Minimum direct gap, effective hole mass and effective electron mass of crystals that contain arsenic: calculated values

We calculated the minimum direct gap, effective hole mass and effective electron mass of 14 crystals that contain arsenic using PBEsol as implemented in SIESTA. The table below collects the values. Before these calculations, the crystal structures had been relaxed with r2SCAN. The mean atomic mass in the table was not a result of the calculations. It followed directly from the chemical formula.

<table>
<tr><th>crystal</th><th>structure</th><th>mean atomic mass (u)</th><th>minimum direct gap (eV)</th><th>hole mass (mₑ)</th><th>electron mass (mₑ)</th></tr>
<tr><td>Zn2Ge2SbAsP2</td><td>P1</td><td>66.83</td><td>0.500</td><td>0.10</td><td>0.1</td></tr>
<tr><td>Ga8As5P3</td><td>P2</td><td>64.08</td><td>1.040</td><td>0.13</td><td>0.1</td></tr>
<tr><td>AlInAs2</td><td>P-4m2</td><td>72.91</td><td>0.789</td><td>0.13</td><td>0.1</td></tr>
<tr><td>GaAlAs2</td><td>P3m1</td><td>61.64</td><td>1.000</td><td>0.17</td><td>0.1</td></tr>
<tr><td>Al4Sb3As</td><td>R3m</td><td>68.52</td><td>0.475</td><td>0.19</td><td>0.1</td></tr>
<tr><td>K4CdAs2</td><td>R-3m</td><td>59.81</td><td>0.738</td><td>1.90</td><td>0.2</td></tr>
<tr><td>Zn2Si2SbAsP2</td><td>P1</td><td>55.70</td><td>0.816</td><td>0.18</td><td>0.2</td></tr>
<tr><td>Mg2Sb3AsO12</td><td>Cmm2</td><td>37.82</td><td>0.914</td><td>1.80</td><td>0.2</td></tr>
<tr><td>B5Sb3As2</td><td>Imm2</td><td>56.92</td><td>0.827</td><td>0.23</td><td>0.3</td></tr>
<tr><td>Al8As5P3</td><td>P2</td><td>42.71</td><td>1.359</td><td>0.27</td><td>0.3</td></tr>
<tr><td>BaMg2AsP</td><td>P4mm</td><td>58.37</td><td>1.282</td><td>0.51</td><td>0.3</td></tr>
<tr><td>B3AsP2</td><td>I-4m2</td><td>28.22</td><td>1.030</td><td>0.27</td><td>0.3</td></tr>
<tr><td>Ba2TaAsO6</td><td>Fm-3m</td><td>62.65</td><td>2.299</td><td>0.33</td><td>0.6</td></tr>
<tr><td>B3AsO6</td><td>C2</td><td>20.33</td><td>4.850</td><td>3.17</td><td>1.4</td></tr>
</table>

Broadly, the crystals with the larger effective hole masses were also those with the larger effective electron masses. A counterexample came from K4CdAs2 and B5Sb3As2: with 1.90 mₑ the effective hole mass of K4CdAs2 was larger than the 0.23 mₑ of B5Sb3As2, but its effective electron mass of 0.2 mₑ was smaller than 0.3 mₑ.

The expected order also failed to hold for Mg2Sb3AsO12 and Al8As5P3. It was Mg2Sb3AsO12 that had the larger effective hole mass, 1.80 mₑ against 0.27 mₑ, but the effective electron mass of Mg2Sb3AsO12 was smaller, 0.2 mₑ against 0.3 mₑ for Al8As5P3. The 3 crystals that contain oxygen had a mean effective hole mass of 1.77 mₑ, the rest one of 0.37 mₑ. The largest effective hole mass belonged to B3AsO6 (3.17 mₑ), the smallest to Zn2Ge2SbAsP2 (0.10 mₑ).